**Table of band gap, electron affinity and ionisation energy for films with (11-20) faces**

Each of the 11 films with (11-20) faces in this table has its band gap, electron affinity and ionisation energy given, calculated with LDA in GPAW 26.7.0. All structures were first relaxed with PBEsol. The calculations here then started from them.

| crystal | crystal structure | film | band gap (eV) | electron affinity (eV) | ionisation energy (eV) |
|---|---|---|---|---|---|
| AlGaAsN(11-20) | P3m1 | 7.1 Å | 0.5 | 4.701 | 5.178 |
| GaInAsN(11-20) | – | 7 Å, As at the surface | 0.2 | 4.576 | 4.763 |
| AlGaSbAs(11-20) | – | 8 Å, Sb at the surface | 0.4 | 4.332 | 4.770 |
| GaAlSb2(11-20) | R3m | 4.3 Å | 1.2 | 3.798 | 4.996 |
| Mg2BrCl3(11-20) | P-6m2 | 8.6 Å | 2.7 | 4.023 | 6.734 |
| B4PN3(11-20) | P3m1 | 6.7 Å | 0.8 | 3.982 | 4.826 |
| ZnS(11-20) | wurtzite | 7.6 Å | 2.6 | 3.802 | 6.405 |
| BaSrPI(11-20) | R3m | 4.6 Å | 1.3 | 2.201 | 3.479 |
| Hg2AsI(11-20) | R3m | 4.5 Å | 2.0 | 3.723 | 5.741 |
| In3SbP2(11-20) | P3m1 | 6.5 Å | 0.4 | 4.686 | 5.122 |
| GaInSbP(11-20) | P3m1 | 6.3 Å | 0.2 | 4.776 | 4.992 |

Crystals with a larger electron affinity mostly have a smaller band gap. Mg2BrCl3(11-20) and GaAlSb2(11-20) go against this. Mg2BrCl3(11-20) has the larger electron affinity, 4.023 eV to 3.798 eV, while its band gap of 2.7 eV is larger than the 1.2 eV of GaAlSb2(11-20). Averaged over the 3 crystals that contain indium, the band gap is 0.3 eV. Over the remaining ones it is 1.4 eV.